### Maximum gap near the Fermi level and substitution energy across silver-doped crystals that contain phosphorus

This section reports the maximum gap near the Fermi level and substitution energy of 7 silver-doped crystals that contain phosphorus. The values were computed at the r2SCAN level using the unnamed plane-wave code.

\begin{tabular}{lrrrr}
\hline
crystal & crystal structure & defect & max. gap near the Fermi level (eV) & substitution energy (eV) \\
\hline
Cu3PSe4 & Pmn2\_1 & Ag-doped, cell of 32 atoms & 0.38 & 0.180 \\
MgSiP2 & I-42d & Ag-doped, cell of 40 atoms & 1.17 & 2.265 \\
MgGeP2 & I-42d & Ag-doped, cell of 40 atoms & 1.26 & 2.224 \\
ZnGeP2 & I-42d & Ag-doped, cell of 40 atoms & 1.26 & 1.792 \\
CdSnP2 & I-42d & Ag-doped, cell of 32 atoms & 0.73 & 1.357 \\
BeCdGe2P4 & I-4 & Ag-doped, cell of 40 atoms & 1.13 & 1.262 \\
Cd2AsP3 & C2 & Ag-doped, cell of 24 atoms & 0.85 & 1.171 \\
\hline
\end{tabular}

The substitution energy ranges from 0.180 eV for Ag-doped Cu3PSe4 to 2.265 eV for Ag-doped MgSiP2. Crystals with a higher substitution energy tend to have a larger maximum gap near the Fermi level as well. Ag-doped MgSiP2 and Ag-doped ZnGeP2 run against this tendency. Ag-doped MgSiP2 has the higher substitution energy (2.265 eV against 1.792 eV), yet its maximum gap near the Fermi level is smaller (1.17 eV against 1.26 eV).

The defect energies are for neutral defects. They refer to atoms exchanged with the pure elements.